# Table of ionisation energy, electron affinity and band gap: sheets that contain tellurium

The table below lists the ionisation energy, electron affinity and band gap of 20 sheets that contain tellurium, calculated at the LDA level with GPAW. Before these calculations, all structures had been relaxed using r2SCAN+D3(BJ).

```
crystal	form	ionisation energy (eV)	electron affinity (eV)	band gap (eV)
Al2GaTe3	2 layers	4.945	3.4	1.551
AlTe	2 layers	5.193	3.5	1.667
W2TeS3	2 layers	4.522	3.7	0.862
WTeSe	4 layers	4.391	3.7	0.681
MoTeSe	3 layers	5.123	4.2	0.951
Ga5InTe6	2 layers	5.165	4.3	0.902
GaTe	3 layers	4.995	4.4	0.606
BiSb5Te9	2 layers	4.891	4.4	0.468
Bi2Sb4Te9	2 layers	4.948	4.5	0.487
Ga4TeSe3	2 layers	5.643	4.5	1.174
CrSiTe3	single layer	5.207	4.6	0.563
BiSbTe3	single layer	5.391	4.7	0.735
Sb2TeSe2	parallel, Se over Te	5.277	4.8	0.495
CrGeTe3	2 layers	5.190	4.9	0.301
Hg4TeSO8	single layer	7.100	4.9	2.204
HgPbTe2	parallel, Te over Hg	5.404	5.0	0.374
Bi2TeSe2	parallel, Se over Te	5.809	5.1	0.671
Hf2TeSeS2	single layer	5.195	5.2	0.000
CdMoTeO6	2 layers	8.139	5.3	2.884
TeSeO6	single layer	9.309	6.7	2.649
```

TeSeO6 shows the highest ionisation energy in the table, at 9.309 eV, whilst WTeSe shows the lowest, at 4.391 eV. Crystals whose electron affinity is larger mostly show a higher ionisation energy as well.

Compare BiSb5Te9 with AlTe: electron affinity 4.4 eV against 3.5 eV, ionisation energy 4.891 eV against 5.193 eV. Here the larger electron affinity comes with a lower ionisation energy, contrary to the tendency. The comparison of CrGeTe3 with Ga4TeSe3 also runs counter to the pattern. The electron affinity is larger for CrGeTe3 (4.9 eV against 4.5 eV), whereas the ionisation energy of CrGeTe3 is lower (5.190 eV against 5.643 eV). Splitting the table, the 3 crystals that contain oxygen give a mean ionisation energy of 8.183 eV and the others 5.135 eV. The electron affinity hardly differs between Hf2TeSeS2 and CdMoTeO6 (5.2 eV, 5.3 eV), whereas the ionisation energy does (5.195 eV, 8.139 eV).